### Results for films with (001) faces: density of states near the Fermi level, surface energy and mean nearest-neighbour distance

For 7 films with (001) faces, density of states near the Fermi level, surface energy and mean nearest-neighbour distance were calculated with WC using SIESTA. The results are given below.

```
crystal,crystal structure,film,DOS within 0.2 eV of the Fermi level (states/eV per atom),surface energy (J/m²),mean nearest-neighbour distance (Å)
VNi2(001),Immm,15.0 Å,1.085,3.396,2.48
FeCo(001),Cmme,7.9 Å,1.297,3.108,2.38
Al2CoNi(001),P2_1,13.7 Å,0.725,2.825,2.38
PdSi(001),Pnma,12.3 Å,0.438,1.890,2.43
TiAl2(001),I4_1/amd,18.1 Å,0.449,1.826,2.72
MoO2(001),P4_2/mnm,6.7 Å,0.238,1.728,1.92
VO2(001),P4_2/mnm,5.6 Å,0.467,1.347,1.78
```

The highest surface energy in the table belongs to VNi2(001) (3.396 J/m²), the lowest to VO2(001) (1.347 J/m²). In general, where the density of states near the Fermi level is higher, the surface energy is higher too. The tendency does not hold for VO2(001) compared with PdSi(001). Although the density of states near the Fermi level of VO2(001) is higher (0.467 states/eV per atom against 0.438 states/eV per atom), its surface energy, 1.347 J/m², is lower than the 1.890 J/m² of PdSi(001).